Computed maximum atomic spin moment and defect formation energy of point defects in crystals that contain potassium

Calculated values (PBEsol, GPAW 26.7.0) of the maximum atomic spin moment and defect formation energy are listed for 7 point defects in crystals that contain potassium.

```
crystal  crystal structure                             defect  max. spin moment of an atom (μB)  defect formation energy (eV)
KMnAs               P4/nmm   O interstitial, cell of 25 atoms                             3.337                        -0.704
K4SnTe4              P-43m       Sn vacancy, cell of 35 atoms                             0.266                         3.475
KCuO                I4/mmm  Cu interstitial, cell of 37 atoms                             0.131                         2.073
K4NaCl5               I4/m   H interstitial, cell of 31 atoms                             0.226                         2.277
RbKRhF6              F-43m       Rb vacancy, cell of 35 atoms                             0.827                         5.090
KAlSiO4               P6_3  Al interstitial, cell of 43 atoms                             0.257                         3.261
KAlF4               P4/mbm       Al vacancy, cell of 23 atoms                             0.618                        16.387
```

In this table, maximum atomic spin moment and defect formation energy show no clear relation. Maximum atomic spin moment: maximum 3.337 μB (the O interstitial in KMnAs), minimum 0.131 μB (the Cu interstitial in KCuO).

Defect energies are given for neutral defects, with atoms exchanged with the pure elements.